The table below lists the work function and density of states near the Fermi level of 15 films with (010) faces, all calculated with r2SCAN in VASP. The structures used here were not relaxed with the same method: they had been relaxed with PBE beforehand.

\begin{tabular}{lrrrr}
\hline
crystal & crystal structure & film & work function (eV) & DOS within 0.2 eV of the Fermi level (states/eV per atom) \\
\hline
ZrTiW2N2(010) & Amm2 & 3.5 Å & 4.48 & 0.967 \\
Ti2Al3Cu(010) & Cm & 5.8 Å & 4.07 & 0.880 \\
ZrTaW2Si4(010) & – & 10 Å, Ta at the surface & 4.06 & 0.796 \\
HfPtSi2(010) & Pmc2\_1 & 6.8 Å & 3.50 & 0.640 \\
TaNbCN(010) & Cm & 7.5 Å & 4.29 & 0.639 \\
Zr3Ru2WSi3(010) & Amm2 & 11.9 Å & 3.95 & 0.586 \\
NiSb2(010) & Pnnm & 9.5 Å & 4.68 & 0.520 \\
Cr2SbAs(010) & – & 7 Å, Sb at the surface & 5.04 & 0.489 \\
Pt4SiGe(010) & C2/m & 4.0 Å & 5.34 & 0.479 \\
CoNiSi2(010) & Pmc2\_1 & 11.6 Å & 4.16 & 0.457 \\
TiAl2(010) & Cmmm & 12.2 Å & 4.34 & 0.448 \\
Hf2TaNbC4(010) & C2/m & 6.4 Å & 3.66 & 0.363 \\
CoNiSiGe(010) & Pmc2\_1 & 17.8 Å & 4.31 & 0.347 \\
Ni2PtGe3(010) & – & 10 Å, Pt at the surface & 4.99 & 0.333 \\
W3Si5Ge(010) & Fmm2 & 20.7 Å & 4.25 & 0.327 \\
\hline
\end{tabular}

In this table the density of states near the Fermi level and the work function show no clear relation to each other. The work function is largest for Pt4SiGe(010), at 5.34 eV, and smallest for HfPtSi2(010), at 3.50 eV. Among the crystals that contain germanium, 4 in number, the work function averages 4.72 eV. The other crystals average 4.20 eV.